**Computed maximum gap near the Fermi level and distance to the site's neighbours for silicon-doped crystals**

We report the calculated maximum gap near the Fermi level and distance to the site's neighbours of 15 silicon-doped crystals. All values come from PBEsol runs in VASP.

| crystal | crystal structure | defect | max. gap near the Fermi level (eV) | mean distance to neighbours (Å) |
|---|---|---|---|---|
| Na2MgC2O6 | R-3 | Si-doped, cell of 44 atoms | 4.27 | 1.5733 |
| ZrHf3O8 | I-42m | Si-doped, cell of 24 atoms | 4.11 | 1.6903 |
| Sc2GaInO6 | R3 | Si-doped, cell of 40 atoms | 2.99 | 1.8421 |
| AlGa2N3 | I-4m2 | Si-doped, cell of 30 atoms | 2.36 | 1.7836 |
| AlN | zinc blende | Si-doped, cell of 32 atoms | 1.44 | 2.2649 |
| Al3Ga2InN6 | P3m1 | Si-doped, cell of 36 atoms | 1.06 | 2.3548 |
| Al2GaAs2P | P3m1 | Si-doped, cell of 24 atoms | 0.92 | 2.4293 |
| Al4Ga2As5P | Cm | Si-doped, cell of 36 atoms | 0.83 | 2.4012 |
| AlInAsP | R3m | Si-doped, +3% biaxial strain in the (0001) plane, cell of 28 atoms | 0.77 | 2.5298 |
| Mg3As2 | P-3m1 | Si-doped, cell of 30 atoms | 0.64 | 2.7173 |
| GaInP2 | P3m1 | Si-doped, cell of 32 atoms | 0.61 | 2.3045 |
| InAlSb2 | I-42d | Si-doped, cell of 32 atoms | 0.57 | 2.5280 |
| Sc3AlN4 | I4/mmm | Si-doped, cell of 32 atoms | 0.49 | 2.1232 |
| AlSb | wurtzite | Si-doped, cell of 36 atoms | 0.35 | 2.6453 |
| BSb | – | Si-doped, sheet, cell of 32 atoms | 0.28 | 2.5673 |

In most cases, the distance to the site's neighbours is smaller where the maximum gap near the Fermi level is larger. Compared with Si-doped Sc3AlN4, Si-doped Al2GaAs2P has a larger maximum gap near the Fermi level, 0.92 eV against 0.49 eV, and nevertheless a larger distance to the site's neighbours, 2.4293 Å against 2.1232 Å. A mean maximum gap near the Fermi level of 3.79 eV is found for the 3 crystals that contain oxygen, against 0.86 eV for all others. Si-doped Na2MgC2O6 has the largest maximum gap near the Fermi level in the table at 4.27 eV, while Si-doped BSb has the smallest at 0.28 eV.